Computed values of density of states near the Fermi level, mean nearest-neighbour distance, density and formation energy across crystals of space group P4/mmm

This section reports calculated density of states near the Fermi level, mean nearest-neighbour distance, density and formation energy for 18 crystals of space group P4/mmm. All values were obtained with r2SCAN as implemented in the unnamed plane-wave code.

| crystal | DOS within 0.2 eV of the Fermi level (states/eV per atom) | mean nearest-neighbour distance (Å) | density (g/cm³) | formation energy (eV/atom) |
|---|---|---|---|---|
| Cs2AgPBr6 | 0.15 | 2.85 | 4.596 | -1.1551 |
| Cd2AsH | 0.18 | 2.38 | 6.813 | 0.1415 |
| HfTaNb2C4 | 0.30 | 2.26 | 10.730 | -0.8240 |
| BaPd2As2 | 0.30 | 2.74 | 7.454 | -0.8628 |
| InAg2Ge | 0.32 | 2.97 | 8.732 | 0.1554 |
| Hf3TiN4 | 0.35 | 2.19 | 11.884 | -1.8837 |
| Zr3TiN4 | 0.36 | 2.20 | 6.805 | -1.8966 |
| MgNbPt2 | 0.37 | 2.78 | 13.310 | -0.8105 |
| HfTi2NbN4 | 0.38 | 2.15 | 8.412 | -1.7125 |
| Ti4CN3 | 0.38 | 2.11 | 5.291 | -1.7441 |
| Al5Ni2PtRu2 | 0.39 | 2.52 | 8.339 | -0.7726 |
| ZrTi3N4 | 0.41 | 2.10 | 5.893 | -1.8923 |
| Zr2AsN | 0.43 | 2.54 | 6.831 | -1.0300 |
| ZrTi2VN4 | 0.50 | 2.06 | 6.047 | -1.6842 |
| TiTaAl5Mo | 0.53 | 2.76 | 6.072 | -0.2944 |
| FePd | 0.61 | 2.68 | 9.835 | -0.1238 |
| Y3Zn2Ag | 0.77 | 3.09 | 6.080 | -0.3863 |
| TiNb2Mo3 | 1.09 | 2.77 | 8.822 | -0.0891 |

Of the crystals in the table, InAg2Ge has the highest formation energy at 0.1554 eV/atom, and Zr3TiN4 the lowest at -1.8966 eV/atom. In general, the formation energy is higher where the mean nearest-neighbour distance is larger, with some exceptions. The tendency does not hold for Cs2AgPBr6 and Cd2AsH: with 2.85 Å the mean nearest-neighbour distance of Cs2AgPBr6 is larger than the 2.38 Å of Cd2AsH, while the formation energy of Cs2AgPBr6, -1.1551 eV/atom, is lower than that of Cd2AsH, 0.1415 eV/atom. Averaged over the 7 crystals that contain nitrogen, the formation energy is -1.6919 eV/atom. For the others, the average is -0.4565 eV/atom.